Calculated density and mean nearest-neighbour distance for crystals of space group Pmm2

For 7 crystals of space group Pmm2, the density and mean nearest-neighbour distance were calculated with PBE using GPAW. The results are collected in the following table. The mean atomic mass in the table is not a calculated result but follows directly from the chemical formula. These calculations do not establish that each of the crystals can be prepared, and some have so far been described only on paper.

```
crystal,density (g/cm³),mean atomic mass (u),mean nearest-neighbour distance (Å)
BaSrTiSnO6,5.970,49,2.132
MnFe3,8.881,56,2.423
Si4Sn3C,4.459,60,2.313
Ti2NbWSi4,6.625,61,2.622
Ti2TaMoSi4,6.639,61,2.623
Ti2WMoSi4,6.827,61,2.584
CsLaAl2Ge2,4.654,79,2.821
```

The mean atomic mass and the mean nearest-neighbour distance show a broad tendency to go together. Crystals with a higher mean atomic mass mostly also have a larger mean nearest-neighbour distance. Against this tendency, Si4Sn3C has a higher mean atomic mass than MnFe3 (60 u and 56 u) but a smaller mean nearest-neighbour distance (2.313 Å and 2.423 Å). The largest mean nearest-neighbour distance in the table belongs to CsLaAl2Ge2 (2.821 Å), whereas the smallest mean nearest-neighbour distance is found for BaSrTiSnO6 (2.132 Å).